## Comparing volume per atom and density across crystals of space group Imm2 that contain carbon

We used VASP with PBEsol to calculate the volume per atom and density of 8 crystals of space group Imm2 that contain carbon. The table shows what came out. Only the mean atomic mass is not a calculated result here. It follows from the formula alone.

| crystal | volume per atom (Å³) | mean atomic mass (u) | density (g/cm³) |
|---|---|---|---|
| SnC3 | 10.5 | 38.7 | 6.14 |
| TiNb2CN2 | 10.3 | 45.6 | 7.35 |
| Si2Ge3C | 17.6 | 47.7 | 4.50 |
| TaNbVC3 | 10.3 | 60.1 | 9.67 |
| Si2SnPbC2 | 17.0 | 67.7 | 6.62 |
| TaNb2CN2 | 10.7 | 67.8 | 10.50 |
| Zr2Hf2NbC3N2 | 11.8 | 69.6 | 9.78 |
| Ta2CrCN2 | 10.1 | 75.7 | 12.48 |

When we compare the mean atomic mass with the density, we see that a higher mean atomic mass usually comes with a higher density. One case that goes against this is Si2Ge3C compared with SnC3. With a mean atomic mass of 47.7 u against 38.7 u, Si2Ge3C has the higher mean atomic mass, but its density of 4.50 g/cm³ is lower than the 6.14 g/cm³ of SnC3. Even though the atoms of Si2Ge3C are heavier, Si2Ge3C is less dense than SnC3. This is because each atom takes up more room, 17.6 Å³ against 10.5 Å³, and density is mean atomic mass divided by volume per atom. Looking at the density, the two ends are Ta2CrCN2 (12.48 g/cm³) and Si2Ge3C (4.50 g/cm³). Although Si2SnPbC2 and TaNb2CN2 are very close in mean atomic mass, at 67.7 u and 67.8 u, their densities of 6.62 g/cm³ and 10.50 g/cm³ are far apart.